Using VASP at the PBE+D3 level, we have calculated the density of states near the Fermi level, density and volume per atom of 9 crystals that contain calcium. The results are collected in the table below.

| crystal | DOS within 0.2 eV of the Fermi level (states/eV per atom) | density (g/cm³) | volume per atom (Å³) |
|---|---|---|---|
| Sr3Ca (Cu3Au type) | 1.22 | 2.5 | 50.46 |
| Ca4Li2ZnCd (R-3m) | 0.97 | 2.7 | 27.07 |
| Ca4Li2CdHg (R-3m) | 0.94 | 3.7 | 27.51 |
| Ca4Li2CdAg (R-3m) | 0.92 | 3.0 | 27.70 |
| CaHgBi (half-Heusler) | 0.68 | 8.0 | 31.02 |
| CaTl3 (Cu3Au type) | 0.57 | 9.7 | 27.89 |
| CaPb3 (Cu3Au type) | 0.37 | 9.3 | 29.49 |
| CaCdPb (P-62m) | 0.22 | 7.2 | 27.76 |
| CaAuBi (half-Heusler) | 0.12 | 9.1 | 27.13 |

For the crystals listed, knowledge of the density gives little indication of the volume per atom. Dividing the mean atomic mass, in u, by the volume per atom, in Å³, and multiplying by 1.6605 gives the density in g/cm³.